The table below lists density of states near the Fermi level and net spin moment per atom for 12 crystals of space group P4/nmm. All values were calculated with r2SCAN in VASP. The geometries come from an earlier relaxation with PBEsol. That is not the method behind the values here.

| crystal | DOS within 0.2 eV of the Fermi level (states/eV per atom) | net moment per atom (μB) |
|---|---|---|
| LaCrAsO | 0.3 | 0.67 |
| YMnSi | 0.5 | 0.65 |
| NiPd | 0.9 | 0.51 |
| Co2As | 0.7 | 0.42 |
| CeCoSi | 1.0 | 0.42 |
| CoPdGe | 0.6 | 0.28 |
| CeGa2Pd2 | 0.8 | 0.20 |
| LaTiGe | 0.8 | 0.15 |
| LaCoAsO | 0.3 | 0.14 |
| LaCoSi | 0.4 | 0.11 |
| KCrAs | 0.7 | 0.00 |
| MgMnSb2 | 0.4 | 0.00 |

Knowing the density of states near the Fermi level of a crystal here tells you little about its net spin moment per atom.